Mean nearest-neighbour distance, density and formation energy calculated for crystals that contain gallium

We consider 9 crystals that contain gallium. Their mean nearest-neighbour distance, density and formation energy were calculated at the PBEsol level with VASP 6.6.1 and are listed in the table. The mean atomic mass is given for reference and follows from the formula, not from the calculations.

| crystal | structure | mean nearest-neighbour distance (Å) | density (g/cm³) | mean atomic mass (u) | formation energy (eV/atom) |
|---|---|---|---|---|---|
| GaB2P3 | P3m1 | 2.018 | 3.6 | 30.7 | -0.20 |
| Ga3In4AsN6 | R3m | 2.070 | 6.5 | 59.1 | -0.10 |
| GaIn2SbN2 | Imm2 | 2.148 | 6.6 | 74.9 | 0.04 |
| YSc6GaN8 | C2 | 2.209 | 4.9 | 33.8 | -1.76 |
| AlGa3As2P2 | R3m | 2.385 | 4.3 | 56.0 | -0.38 |
| Sc5GaP6 | P4/mmm | 2.605 | 3.7 | 40.0 | -1.24 |
| BaGa2As2 | P2_1/c | 2.655 | 5.6 | 85.3 | -0.64 |
| GaInTlSb3 | Imm2 | 2.756 | 6.3 | 125.7 | 0.01 |
| Ga3Ag | P6_3/mmc | 2.877 | 7.5 | 79.3 | 0.05 |

Among these crystals, Ga3Ag has the highest formation energy, 0.05 eV/atom, and YSc6GaN8 the lowest, -1.76 eV/atom. Crystals with a higher density tend to have a higher formation energy as well, although the trend is not strict. An example that departs from the trend is YSc6GaN8. Its density of 4.9 g/cm³ lies above the 3.6 g/cm³ of GaB2P3, yet its formation energy is lower: -1.76 eV/atom against -0.20 eV/atom.